Calculated band gaps for crystals of three elements

PBE0@PBE calculations in GPAW supplied the band gaps of the 10 crystals of three elements in the following table. Structural relaxation preceded these calculations and was done with PBE. Mean atomic masses were obtained from the formulae rather than computed.

```
crystal   structure  mean atomic mass (u)  band gap (eV)
La3YCl12        P-6                  58.2           7.14
CsCaBr3    P6_3/mmc                  82.5           6.22
GaHO2        Pmn2_1                  25.7           5.36
LuTaO4         R-3m                  70.0           5.28
Mg3CdO4          Cm                  31.2           3.95
InAlN2       Pna2_1                  42.5           3.22
Na6PbO5        I4mm                  35.4           3.18
GaInS3         C2/m                  56.1           2.25
GaInP2        P-4m2                  61.6           2.11
Sb2Te2Se         Cm                 115.5           0.75
```

Ordering the crystals by band gap does not bring the mean atomic mass into any recognisable order.